Table 1 lists the maximum atomic spin moment, density and mean nearest-neighbour distance of 14 crystals that contain silicon. I calculated all values with PBE in GPAW.

```
crystal       structure  max. spin moment of an atom (μB)  density (g/cm³)  mean nearest-neighbour distance (Å)
LaMnSi2            Cmcm                             1.908            5.577                                 2.57
V2GaAg4Si          R-3m                             2.120            7.994                                 2.76
CrSi           P6_3/mmc                             1.842            3.829                                 2.33
CoNiSiGe           P4mm                             0.425            7.487                                 2.44
V2SiN            P4/mmm                             0.576            5.036                                 2.27
FeSi        zinc blende                             1.304            3.966                                 2.25
VOs2Si          Heusler                             0.828           14.295                                 2.59
FeSi          rock salt                             1.470            5.255                                 2.37
CeCu2SiGe          I4mm                             0.399            7.136                                 2.56
CePtSi2            Cmcm                             0.328            8.569                                 2.60
LaMn2Si2         I4/mmm                             1.878            5.909                                 2.54
Fe2Si             P-3m1                             2.560            7.111                                 2.39
CeTi2Si2Sb         P4mm                             0.560            5.556                                 2.75
Co4Si3Ge             Pm                             0.339            6.729                                 2.30
```

The calculated maximum atomic spin moment is smallest for CePtSi2, with 0.328 μB, and largest for Fe2Si, with 2.560 μB. I see no systematic connection between the maximum atomic spin moment and the density in these data. Of the crystals in the table, 3 contain germanium. Their maximum atomic spin moment averages 0.388 μB, against 1.398 μB for all others. I find a clear difference in maximum atomic spin moment between LaMnSi2 and CeTi2Si2Sb, 1.908 μB against 0.560 μB, even though their densities are close at 5.577 g/cm³ and 5.556 g/cm³. These calculations leave open whether each crystal can be made. Some of the structures exist only on paper.